Below are the surface energy and mean nearest-neighbour distance of 7 films with (010) faces that contain silicon. They were calculated with PET-MAD-S 1.6. The program was UPET.

| crystal | crystal structure | film | surface energy (J/m²) | mean nearest-neighbour distance (Å) |
|---|---|---|---|---|
| WSiGe(010) | Cmmm | 12.1 Å | 1.610 | 2.580 |
| W2SiGe3(010) | Amm2 | 9.4 Å | 1.630 | 2.577 |
| TaW3Si8(010) | Cmmm | 7.9 Å | 2.112 | 2.529 |
| NiPtSi2(010) | Pmc2_1 | 5.8 Å | 2.198 | 2.297 |
| SiGeO4(010) | Pc | 21.2 Å | 1.647 | 1.645 |
| HfTiSiC(010) | Pmc2_1 | 9.6 Å | 2.108 | 2.242 |
| LaTiSi2(010) | Pmc2_1 | 18.9 Å | 1.126 | 2.603 |

- As a rule, a higher surface energy goes with a smaller mean nearest-neighbour distance in this table.
- Compare TaW3Si8(010) with SiGeO4(010). The surface energy is higher for TaW3Si8(010) (2.112 J/m² against 1.647 J/m²). The mean nearest-neighbour distance is larger for TaW3Si8(010) (2.529 Å against 1.645 Å). This runs against the tendency.
- The surface energy is almost equal for W2SiGe3(010) (1.630 J/m²) and SiGeO4(010) (1.647 J/m²). The mean nearest-neighbour distance is not. It is 2.577 Å for W2SiGe3(010) and 1.645 Å for SiGeO4(010).